Exercise: comparing transverse speed of sound, formation energy and bulk modulus across crystals that contain sulfur

The table below lists the transverse speed of sound, formation energy and bulk modulus of 12 crystals that contain sulfur, all calculated with PET-OMat-S+D3(BJ) in UPET.

```
crystal      structure  transverse speed of sound (km/s)  formation energy (eV/atom)  bulk modulus (GPa)
Mg4Te2SeS        P-42m                             1.973                      −1.056                45.6
Au3SbS3            R3c                             1.382                      −0.183                48.4
YPS4               I-4                             2.324                      −1.034                29.3
CuInS2           P-4m2                             2.237                      −0.547                73.2
K2Na2H4Se3S         Cm                             1.518                      −0.694                15.3
Na2Se2S         Cmc2_1                             1.934                      −0.700                27.4
Zn3CdTe2SeS       P3m1                             1.762                      −0.466                50.7
AlIn3S6             R3                             2.513                      −0.779                81.7
AlGa2InS6           R3                             2.663                      −0.765                87.6
Hg2SeS          Pmc2_1                             1.330                      −0.170                50.6
ZnHg2SeS2         P3m1                             1.628                      −0.338                56.1
Mg2CdHgSeS3       Amm2                             1.846                      −0.910                55.5
```

The highest formation energy in the table is that of Hg2SeS, at −0.170 eV/atom. At the other end stands Mg4Te2SeS, with −1.056 eV/atom. On the whole, the transverse speed of sound decreases as the formation energy increases. Check AlGa2InS6 and Mg4Te2SeS for yourself. AlGa2InS6 has the higher formation energy (−0.765 eV/atom, against −1.056 eV/atom for Mg4Te2SeS), yet its transverse speed of sound (2.663 km/s) is higher than that of Mg4Te2SeS (1.973 km/s).